### Point defects in crystals that contain tin and their computed distance to the site's neighbours and change in volume per atom

These are my PBE results from VASP for 7 point defects in crystals that contain tin, listing the distance to the site's neighbours and change in volume per atom of each.

| crystal | crystal structure | defect | mean distance to neighbours (Å) | change in volume (%) |
|---|---|---|---|---|
| SnPbSeS | R3m | 14.3% Li | 2.91 | -2.690 |
| V3Sn | Pm-3n | 12.5% Pb | 2.81 | 0.484 |
| Si6SnC | P-42m | 16.7% In | 2.59 | 7.386 |
| GeSn4C3 | P-43m | 25% Ga | 2.18 | -6.064 |
| ZnSnO2 | Pm | 25% N | 2.09 | -4.875 |
| Zn2SnO4 | Imma | W-doped, cell of 28 atoms | 2.01 | 0.855 |
| Si4SnC5 | R3m | Ge-doped, cell of 30 atoms | 2.01 | 1.002 |

I can't see any clear relation between the change in volume per atom and the distance to the site's neighbours in this table.